# Mean nearest-neighbour distance, elastic constant C13 and elastic constant C33 of crystals of three elements

Calculations with MACE-MPA-0 in MACE give the mean nearest-neighbour distance, elastic constant C13 and elastic constant C33 of the 17 crystals of three elements listed here. Unlike the other columns, the mean atomic mass is not calculated but taken from the formula of each crystal.

| crystal | structure | mean nearest-neighbour distance (Å) | C13 (GPa) | mean atomic mass (u) | C33 (GPa) |
|---|---|---|---|---|---|
| TiSiO4 | P-42_1m | 1.82 | 169.96 | 23 | 577.40 |
| LiAlO2 | P4/mmm | 1.87 | 95.58 | 16 | 571.27 |
| Co7SiGe | P3m1 | 2.37 | 129.84 | 57 | 392.98 |
| VMoN2 | R-3m | 2.10 | 188.21 | 44 | 323.84 |
| ScAl3O6 | P-3m1 | 1.91 | 122.14 | 22 | 300.80 |
| Zr4HfO10 | R-3m | 2.22 | 206.43 | 47 | 290.69 |
| Ti4Pd3Ir | P4/mmm | 2.72 | 114.80 | 88 | 247.87 |
| TiAlCu2 | P4/mmm | 2.60 | 123.69 | 50 | 200.37 |
| Zr2CN4 | P-3m1 | 1.73 | 83.12 | 36 | 187.11 |
| YInO3 | R32 | 2.21 | 102.07 | 50 | 180.80 |
| Ni3PtGe4 | R3 | 2.49 | 108.74 | 83 | 154.34 |
| MgNi4S6 | R-3 | 2.32 | 70.65 | 41 | 152.95 |
| NiAuSn | I4/mmm | 2.69 | 80.47 | 125 | 151.86 |
| Sc5Al2N7 | I-4m2 | 2.03 | 137.24 | 27 | 148.48 |
| NiPdBi2 | P-3m1 | 2.75 | 58.11 | 146 | 114.89 |
| Ga6AgPd | P4/mmm | 2.62 | 54.05 | 79 | 101.01 |
| LiBiO2 | R-3m | 2.40 | 27.62 | 62 | 91.73 |

Of the crystals in the table, Zr4HfO10 has the highest elastic constant C13 at 206.43 GPa, and LiBiO2 has the lowest, at 27.62 GPa. As a rule, the crystals with the higher elastic constant C13 are also those whose elastic constant C33 is higher. Sc5Al2N7 and LiAlO2 go against this tendency. The elastic constant C13 of Sc5Al2N7 is higher (137.24 GPa against 95.58 GPa), while its elastic constant C33 is lower: 148.48 GPa against 571.27 GPa. Taking the 3 crystals that contain palladium as a group, their mean elastic constant C13 is 75.65 GPa. The remaining crystals average 117.55 GPa.